### Exercise: ionisation energy and minimum direct gap for a set of films with (010) faces

Here 7 films with (010) faces are set out with their ionisation energy and minimum direct gap. None of these figures is measured: each was computed with vdW-DF-cx in SIESTA 5.4.2. The crystal structures had been relaxed beforehand with PBEsol.

| crystal | crystal structure | film | ionisation energy (eV) | minimum direct gap (eV) |
|---|---|---|---|---|
| LiLa2TaO6(010) | P2_1/c | 11.5 Å | 5.5 | 3.543 |
| TaVO5(010) | P2_1/m | 3.7 Å | 6.6 | 1.831 |
| ZnGeN2(010) | Pna2_1 | 9.6 Å | 5.9 | 1.748 |
| Sc2AlN3(010) | C2/c | 9.3 Å | 4.0 | 1.186 |
| Sc2S3(010) | C2/m | 21.9 Å | 5.2 | 1.007 |
| ZrS2(010) | P2_1/c | 12.7 Å | 3.9 | 1.004 |
| NbNO(010) | P2_1/c | 7.5 Å | 3.1 | 0.953 |

- The ionisation energy and the minimum direct gap broadly rise together: the crystals with a higher ionisation energy are, for the most part, those with a larger minimum direct gap.
- This does not hold for every pair. Although the ionisation energy of TaVO5(010) (6.6 eV) is higher than that of LiLa2TaO6(010) (5.5 eV), the minimum direct gap of TaVO5(010) is smaller: 1.831 eV against 3.543 eV.
- No crystal in the table exceeds the minimum direct gap of LiLa2TaO6(010), which is 3.543 eV, and none falls below that of NbNO(010), which is 0.953 eV.